Values of ionisation energy and band gap for a set of films with (11-20) faces that contain antimony

All values in the table come from PBE calculations in CP2K, and they cover the ionisation energy and band gap of 10 films with (11-20) faces that contain antimony. Before these calculations, I relaxed the structures with LDA.

\begin{tabular}{lrrrr}
\hline
crystal & crystal structure & film & ionisation energy (eV) & band gap (eV) \\
\hline
Al5SbAs3P(11-20) & R3m & 8.1 Å & 5.228 & 0.9 \\
Ga3SbAsP(11-20) & P3m1 & 4.0 Å & 5.080 & 1.5 \\
GaAlSb2(11-20) & R3m & 8.6 Å & 4.621 & 0.6 \\
GaInSbAs(11-20) & R3m & 8.5 Å & 4.708 & 0.8 \\
Al2InBSb4(11-20) & R3m & 10.5 Å & 4.471 & 0.3 \\
GaInSb2(11-20) & P3m1 & 8.8 Å & 4.744 & 1.0 \\
ScNbCo2Sb2(11-20) & R3m & 4.2 Å & 3.930 & 0.2 \\
Ga3SbP2(11-20) & P3m1 & 7.9 Å & 4.948 & 0.9 \\
Na2YSbF8(11-20) & – & 8 Å, Sb at the surface & 6.459 & 4.8 \\
CaZn2Sb2(11-20) & P-3m1 & 8.7 Å & 3.931 & 0.7 \\
\hline
\end{tabular}

Na2YSbF8(11-20) has the highest ionisation energy in the table, at 6.459 eV, and ScNbCo2Sb2(11-20) the lowest, at 3.930 eV. Broadly speaking, a crystal with a higher ionisation energy also has a larger band gap, but the pattern is not strict. Against this, Al5SbAs3P(11-20) has a higher ionisation energy than GaInSb2(11-20) (5.228 eV against 4.744 eV), while its band gap is smaller: 0.9 eV against 1.0 eV.